## Density and mean nearest-neighbour distance of crystals of three elements

For 11 crystals of three elements, the density and mean nearest-neighbour distance were calculated with PBEsol using GPAW 26.7.0. The values are given below. Unlike the other columns, the mean atomic mass is taken from the formula rather than from the calculations.

\begin{tabular}{lrrr}
\hline
crystal & mean atomic mass (u) & density (g/cm³) & mean nearest-neighbour distance (Å) \\
\hline
NaLi3H4 (Pmmm) & 6.0 & 1.05 & 2.0482 \\
SrCaH4 (P4/mmm) & 22.0 & 2.52 & 2.3885 \\
AlNiF5 (Immm) & 25.8 & 3.75 & 1.8167 \\
NaRhO2 (R-3m) & 39.5 & 6.05 & 2.1471 \\
ZrTiN2 (P-6m2) & 41.8 & 6.58 & 2.1752 \\
Al5Cu3Ir (Imm2) & 57.5 & 6.59 & 2.4687 \\
Li2InPd (F-43m) & 58.8 & 6.19 & 2.7358 \\
HfWO4 (P2\_13) & 71.1 & 11.70 & 2.0463 \\
Hf4TiB5 (Immm) & 81.6 & 10.14 & 2.3472 \\
Zn3BeTe4 (P-43m) & 89.4 & 5.66 & 2.5187 \\
Ta3CN2 (Pmm2) & 97.1 & 14.05 & 2.0871 \\
\hline
\end{tabular}

On the whole, density increases along with mean atomic mass: where the mean atomic mass is higher, the density is usually higher too. A counterexample is given by Zn3BeTe4 and Al5Cu3Ir. Although Zn3BeTe4 has the higher mean atomic mass (89.4 u against 57.5 u), a lower density is obtained for it (5.66 g/cm³ against 6.59 g/cm³). For Zn3BeTe4, the mean atomic mass is higher than for Al5Cu3Ir, yet the density is lower. This follows from the volumes per atom, 26.2 Å³ for Zn3BeTe4 against 14.5 Å³ for Al5Cu3Ir: density is mean atomic mass divided by volume per atom, and the volume ratio exceeds the mass ratio. Of all entries, Ta3CN2 has the highest density, at 14.05 g/cm³, while NaLi3H4 has the lowest density, at 1.05 g/cm³.